For 9 films with (11-20) faces, the surface energy, density of states near the Fermi level, band gap and mean nearest-neighbour distance have been calculated with PBE, using GPAW. The results are collected in the table below.

| crystal | crystal structure | film | surface energy (J/m²) | DOS within 0.2 eV of the Fermi level (states/eV per atom) | band gap (eV) | mean nearest-neighbour distance (Å) |
|---|---|---|---|---|---|---|
| Ti2C(11-20) | R-3m | 7.7 Å | 2.892 | 1.05 | 0.000 | 2.0653 |
| WSiC2(11-20) | P3m1 | 7.8 Å | 1.976 | 0.38 | 0.000 | 1.9017 |
| MoB2(11-20) | R-3m | 6.0 Å | 2.981 | 0.46 | 0.000 | 1.8848 |
| CaAl2GaAs(11-20) | P3m1 | 6.3 Å | 0.657 | 0.41 | 0.000 | 2.6827 |
| BaHfCCl(11-20) | R3m | 5.4 Å | 0.526 | 0.37 | 0.000 | 2.3550 |
| AlCuTe2(11-20) | R-3m | 6.0 Å | 0.484 | 0.41 | 0.000 | 2.7342 |
| SrAlGe(11-20) | P-6m2 | 6.5 Å | 0.782 | 0.39 | 0.000 | 2.7670 |
| TaCu(11-20) | R-3m | 9.8 Å | 1.877 | 0.82 | 0.000 | 2.6406 |
| AlCu(11-20) | WC type | 8.4 Å | 1.089 | 0.39 | 0.000 | 2.5078 |

Where the surface energy is higher, the mean nearest-neighbour distance is usually smaller. The comparison of SrAlGe(11-20) with BaHfCCl(11-20) runs against this tendency. Although the surface energy of SrAlGe(11-20) is higher, at 0.782 J/m² compared with 0.526 J/m², its mean nearest-neighbour distance of 2.7670 Å is larger than the 2.3550 Å of BaHfCCl(11-20). Among all entries, the surface energy is highest for MoB2(11-20), with 2.981 J/m², and lowest for AlCuTe2(11-20), with 0.484 J/m².